The table lists the band gap, electron affinity and surface energy of 8 films that contain nitrogen, as calculated with PBE in VASP 6.6.1.

| crystal | crystal structure | film | band gap (eV) | electron affinity (eV) | surface energy (J/m²) |
|---|---|---|---|---|---|
| Ga3AlN4(11-20) | P3m1 | 8.0 Å | 1.78 | 4.0 | 1.8 |
| HfGeN2O(010) | Cc | 9.3 Å | 1.59 | 2.9 | 1.3 |
| GaIn3N4(010) | Cm | 5.2 Å | 0.42 | 4.8 | 1.3 |
| HfAlN2F(11-20) | P-6m2 | 10.0 Å | 0.49 | 3.9 | 1.0 |
| ZnSiN2(11-20) | R3m | 9.3 Å | 1.13 | 4.3 | 0.9 |
| Sc2AlIn2N5(010) | Imm2 | 6.9 Å | 0.87 | 3.3 | 0.8 |
| GaIn2As2N(100) | I-4m2 | 4.0 Å | 0.25 | 4.3 | 0.4 |
| AlAuC2N4(010) | C2/m | 6.3 Å | 3.43 | 2.6 | -0.1 |

Where the electron affinity is larger, the band gap is usually smaller. Not all crystals follow this pattern. For Ga3AlN4(11-20), the electron affinity is 4.0 eV and thus larger than the 3.3 eV of Sc2AlIn2N5(010), while the band gap of Ga3AlN4(11-20) (1.78 eV) is larger than that of Sc2AlIn2N5(010) (0.87 eV).